Density of states near the Fermi level, maximum atomic spin moment and degree of spin polarisation near the Fermi level for a set of crystals that contain sulfur

For 12 crystals that contain sulfur I computed density of states near the Fermi level, maximum atomic spin moment and degree of spin polarisation near the Fermi level at the LDA level in GPAW. The table gives the values. The geometries had been relaxed with PBE+D3(BJ) before I ran these calculations. The mean atomic mass is given by the formula and was not part of the calculations.

```
crystal   structure  mean atomic mass (u)  DOS within 0.2 eV of the Fermi level (states/eV per atom)  max. spin moment of an atom (μB)  degree of spin polarisation (%)
HfTaVS6        P3m1                 66.97                                                       0.44                             0.751                             10.6
NbFeS4        P-6m2                 46.17                                                       0.72                             1.239                             12.4
TaFeS4        P-6m2                 60.84                                                       0.69                             1.245                             13.6
HfNbVS6        P3m1                 57.19                                                       0.45                             0.877                             18.1
VBiS4         P-6m2                 64.69                                                       0.84                             0.407                             21.4
VWTe2S2        P3m1                 92.35                                                       0.44                             0.496                             31.7
VSbS4          P3m1                 50.16                                                       0.53                             1.024                             38.2
TaVSnS6        P312                 60.33                                                       0.48                             0.881                             55.7
VPtSe2S2      P-3m1                 78.01                                                       0.48                             1.230                             73.7
Hf2VS6         C2/m                 66.70                                                       0.50                             0.809                             75.1
V2AsPS6          Cm                 40.01                                                       0.57                             1.654                             90.2
V2SbAsS6         Cm                 49.09                                                       0.60                             1.663                             95.3
```

I find the largest maximum atomic spin moment for V2SbAsS6 (1.663 μB) and the smallest for VBiS4 (0.407 μB). The mean atomic mass and the maximum atomic spin moment tend to move in opposite directions: a higher mean atomic mass usually comes with a smaller maximum atomic spin moment. TaFeS4 and VSbS4 are an exception. TaFeS4 has the higher mean atomic mass (60.84 u against 50.16 u). Yet its maximum atomic spin moment is larger, at 1.245 μB against 1.024 μB.